# Results for films that contain niobium: surface energy and mean nearest-neighbour distance

Calculations with PET-OMAD-S in UPET 0.3.1 were carried out for 7 films that contain niobium. The table gives the resulting surface energy and mean nearest-neighbour distance.

```
crystal           crystal structure   film  surface energy (J/m²)  mean nearest-neighbour distance (Å)
Nb4C3(11-20)                   R-3m  7.8 Å                  3.171                                 2.10
HfTaNb2C3(11-20)                R3m  6.3 Å                  3.131                                 2.10
Nb2CN(11-20)                   R-3m  4.7 Å                  2.940                                 2.14
TaNbMo2(110)                Heusler  6.8 Å                  2.817                                 2.71
Nb4CoSi(101)                 P4/mcc  5.8 Å                  2.439                                 2.50
TaNb3(110)                    Fm-3m  7.0 Å                  2.192                                 2.77
TaNbO5(010)                  P2_1/m  9.6 Å                  0.811                                 1.88
```

Sorting the crystals by mean nearest-neighbour distance does not bring out any consistent trend in the surface energy. The mean nearest-neighbour distance ranges from 1.88 Å for TaNbO5(010) to 2.77 Å for TaNb3(110).